Table contents: density of states near the Fermi level and net spin moment per atom of 8 crystals that contain cobalt, from r2SCAN calculations performed with VASP. Geometries were taken from a preceding PBEsol relaxation.

```
crystal    structure  DOS within 0.2 eV of the Fermi level (states/eV per atom)  net moment per atom (μB)
CoPtB           Fmmm                                                      0.522                       0.5
MnFeCoNi5       Pmm2                                                      0.442                       1.4
Fe2Co3Ni3      P-4m2                                                      0.624                       1.6
Mn2Co3Ni3       Pmm2                                                      0.719                       1.7
FeCo2Pd       P2_1/m                                                      0.823                       1.7
Fe3Co2Pd       P-3m1                                                      0.956                       2.2
Fe3Co2Ni       P-3m1                                                      1.132                       2.2
Fe4Co3Ni        Cmmm                                                      0.808                       2.3
```

The data show a general trend of density of states near the Fermi level rising with net spin moment per atom. Compared with Fe3Co2Pd, Fe4Co3Ni has a larger net spin moment per atom (2.3 μB against 2.2 μB), while its density of states near the Fermi level is lower (0.808 states/eV per atom against 0.956 states/eV per atom). The net spin moment per atom of Fe4Co3Ni, 2.3 μB, is the maximum of the set. The minimum, 0.5 μB, belongs to CoPtB.